The table lists outward shift of the neighbours, maximum shift of a host atom and density of states near the Fermi level for 11 point defects in crystals that contain copper, calculated with PBEsol in the unnamed plane-wave code.

| crystal | crystal structure | defect | mean outward shift of neighbours (Å) | max. shift of a host atom (Å) | DOS within 0.4 eV of the Fermi level (states/eV per atom) |
|---|---|---|---|---|---|
| In4CuAg | I422 | In vacancy, cell of 23 atoms | −0.051 | 0.312 | 0.4 |
| ZnCu7 | P2/m | Zn vacancy, cell of 31 atoms | −0.039 | 0.141 | 0.3 |
| Ta6NbCu2Ru5 | Pm | Cu-on-Ru antisite (site 5 of 5), cell of 28 atoms | 0.004 | 0.057 | 0.7 |
| In5CuSe8 | F-43m | Cu-on-Se antisite (next to 1 Cu and 3 In), cell of 28 atoms | 0.006 | 0.293 | 0.2 |
| Co3CuN | Pm-3m | Cu vacancy, cell of 34 atoms | 0.009 | 0.013 | 1.1 |
| Hf2Cu | I4/mmm | Hf-on-Cu antisite, −0.8% biaxial strain in the (001) plane, cell of 27 atoms | 0.031 | 0.074 | 0.8 |
| Cu4Pt | Immm | Pt-on-Cu antisite (next to 8 Cu and 4 Pt), cell of 35 atoms | 0.039 | 0.077 | 0.4 |
| Cu2AgSn | Cmcm | Ag-on-Cu antisite, cell of 32 atoms | 0.040 | 0.083 | 0.3 |
| Al5Cu4Ag | Cm | Al-on-Cu antisite (next to 7 Al and 4 Cu), cell of 30 atoms | 0.058 | 0.191 | 0.2 |
| Ba2Cu3O5 | Cmmm | O vacancy (site 3 of 3), cell of 49 atoms | 0.062 | 0.199 | 0.3 |
| MnInCu4 | P6_3mc | In-on-Cu antisite (site 2 of 2), cell of 36 atoms | 0.087 | 0.111 | 0.4 |

Where the density of states near the Fermi level is higher, the maximum shift of a host atom is usually smaller. Compared with the Zn vacancy in ZnCu7, the In vacancy in In4CuAg has a higher density of states near the Fermi level (0.4 states/eV per atom, 0.3 states/eV per atom) and still a larger maximum shift of a host atom (0.312 Å, 0.141 Å).